# Computed lattice parameter a and longitudinal speed of sound of selected crystals of space group P-4m2

Listed here are 14 crystals of space group P-4m2 with their lattice parameter a and longitudinal speed of sound. I obtained every value from PET-OMAD-S+D3(BJ) calculations run in UPET.

```
crystal      a (Å)  longitudinal speed of sound (km/s)
Al2AsP      3.9070                                 6.4
AlGa3P4     3.8173                                 6.2
Ti2Pt2SiGe  4.1155                                 5.2
AlIn3P4     4.0426                                 5.2
GaInP2      3.9504                                 5.1
Ga2AsP      3.8836                                 5.1
Mg2SeS      4.0551                                 5.1
Al2SbAs     4.1382                                 5.1
Ga2SbAs     4.1129                                 4.4
In2AsP      4.1881                                 4.3
GaInAs2     4.1007                                 4.2
Cd6SeS5     4.1123                                 4.0
In2SbAs     4.4024                                 3.8
GaInSb2     4.3972                                 3.7
```

Of all entries, Al2AsP shows the highest longitudinal speed of sound (6.4 km/s) and GaInSb2 the lowest (3.7 km/s). I see a general tendency for the lattice parameter a to decrease as the longitudinal speed of sound increases. Al2SbAs and GaInAs2 go against this: Al2SbAs has the higher longitudinal speed of sound of the two (5.1 km/s against 4.2 km/s), yet its lattice parameter a is larger (4.1382 Å against 4.1007 Å). I find a steady decrease in longitudinal speed of sound as one element moves down its group: Al2SbAs 5.1 km/s, Ga2SbAs 4.4 km/s, In2SbAs 3.8 km/s. I find a mean longitudinal speed of sound of 5.7 km/s for the 4 crystals that contain aluminium and of 4.5 km/s for the remainder.